Gap between filled and empty levels and maximum shift of a host atom of point defects in crystals that contain phosphorus

This table covers 10 point defects in crystals that contain phosphorus. For each, it gives the gap between filled and empty levels and maximum shift of a host atom, calculated with PBE in GPAW.

\begin{tabular}{lrrrr}
\hline
crystal & crystal structure & defect & gap between filled and empty levels (eV) & max. shift of a host atom (Å) \\
\hline
LiBeP & P4/nmm & P vacancy, cell of 47 atoms & 0.000 & 0.153 \\
In2AsP & R3m & As-on-In antisite (next to 1 As and 3 P), cell of 32 atoms & 0.000 & 0.076 \\
CuP2 & P2\_1/c & Cu interstitial, cell of 25 atoms & 0.000 & 0.804 \\
MnPS3 & – & Mn vacancy, sheet, cell of 29 atoms & 0.000 & 0.182 \\
Al4SbP3 & R3m & Al vacancy (site 4 of 4), cell of 31 atoms & 0.000 & 0.173 \\
Al2AsP & P-4m2 & P-on-Al antisite, cell of 32 atoms & 0.057 & 0.103 \\
BP & – & B-on-P antisite, sheet, cell of 32 atoms & 0.141 & 0.127 \\
B2PN & R3m & P-on-B antisite (next to 3 N and 1 P), cell of 28 atoms & 0.336 & 0.387 \\
In3AsP2 & I-4m2 & As-on-In antisite (next to 4 P), cell of 30 atoms & 0.428 & 0.029 \\
AlInAsP & R3m & P-on-In antisite, cell of 28 atoms & 0.442 & 0.196 \\
\hline
\end{tabular}

On average, the gap between filled and empty levels is 0.290 eV for the 3 crystals that contain indium. For the rest, it is 0.076 eV. We find no clear link between gap between filled and empty levels and maximum shift of a host atom in these crystals.